**Worked example: product of resistivity and mean free path and c-axis Drude plasma energy of crystals of space group P4/mmm**

The product of resistivity and mean free path and c-axis Drude plasma energy of 13 crystals of space group P4/mmm were calculated with PBE in FLEUR, and the results are collected in the following table.

```
crystal,resistivity × mean free path (×10⁻¹⁶ Ω m²),c-axis Drude plasma energy (eV)
CuPt,6.94,6.0
PdRh,4.30,7.4
AlCu,7.99,9.2
NiIr,4.82,6.7
ZnNi,9.99,7.6
PtIr,4.05,8.7
InSn,7.16,9.5
AgPt,8.71,4.8
AuPt,7.82,6.3
AlAg,8.01,8.5
NiCu,6.80,5.1
AgAu,9.30,8.1
CoPd,6.45,6.5
```

Sorting the crystals by c-axis Drude plasma energy leaves the product of resistivity and mean free path scattered, so within this table the two are not clearly related. No steady trend in the c-axis Drude plasma energy appears in the series CuPt 6.0 eV, AgPt 4.8 eV, AuPt 6.3 eV, even though only one element descends its group of the periodic table. The c-axis Drude plasma energy ranges from 4.8 eV for AgPt up to 9.5 eV for InSn.